# Ionisation energy, minimum direct gap and electron affinity of films that contain aluminium

For 8 films that contain aluminium, the ionisation energy, minimum direct gap and electron affinity were calculated with rev-vdW-DF2 using VASP 6.6.1. The values are given below. Prior to these calculations, the geometries were relaxed using another method, PBEsol.

```
crystal          crystal structure    film  ionisation energy (eV)  minimum direct gap (eV)  electron affinity (eV)
Al4AsP3(010)                    Cm   5.9 Å                    5.67                      0.4                    5.30
ScAlInN3(11-20)               P3m1   9.4 Å                    4.45                      0.4                    4.05
LiAlS2(11-20)                 P3m1  11.3 Å                    6.20                      2.4                    3.79
GaAlN2(11-20)                 P3m1   9.4 Å                    6.05                      2.3                    3.77
Al4C3(11-20)                  R-3m   6.7 Å                    4.96                      1.7                    3.55
ScAlN2(11-20)                 R-3m   9.1 Å                    4.01                      1.2                    3.10
YAl2N3(110)                 Cmc2_1   5.0 Å                    3.73                      1.5                    2.23
Al2O3(0001)                   R-3c  10.8 Å                    6.85                      4.7                    2.17
```

The lowest ionisation energy is obtained for YAl2N3(110) (3.73 eV) and the highest ionisation energy for Al2O3(0001) (6.85 eV). Where a crystal has a larger minimum direct gap than another, its ionisation energy is in most cases higher as well. An exception is found for YAl2N3(110) and Al4AsP3(010): YAl2N3(110) has the larger minimum direct gap of the two (1.5 eV against 0.4 eV), yet its ionisation energy is lower (3.73 eV against 5.67 eV). A mean ionisation energy of 4.56 eV is obtained for the 4 crystals that contain nitrogen, compared with 5.92 eV for the others.